Density, formation energy and volume per atom of crystals that contain carbon

For 7 crystals that contain carbon, the table gives the density, formation energy and volume per atom, as calculated with LDA in Quantum ESPRESSO.

```
crystal      structure  density (g/cm³)  formation energy (eV/atom)  volume per atom (Å³)
HfTi4CN4           R3m              7.5                     -1.9359                   9.6
Ta2MoCN2          Amm2             12.6                     -1.0192                  11.0
WMoSi2C4          P3m1              7.1                      0.1929                  11.2
Si3SnC4           P3m1              4.6                      0.1046                  11.4
ZrSi2C3           P3m1              4.3                     -0.0332                  11.9
WC         zinc blende             13.1                      0.5174                  12.4
Ta2GeSnC2         P3m1              9.7                      0.4003                  16.4
```

The formation energy is highest for WC (0.5174 eV/atom) and lowest for HfTi4CN4 (-1.9359 eV/atom). Formation energy and volume per atom mostly rise together: a higher formation energy usually means a larger volume per atom. WMoSi2C4 and ZrSi2C3 go against this. WMoSi2C4 has the higher formation energy (0.1929 eV/atom against -0.0332 eV/atom), yet its volume per atom is smaller: 11.2 Å³ against 11.9 Å³.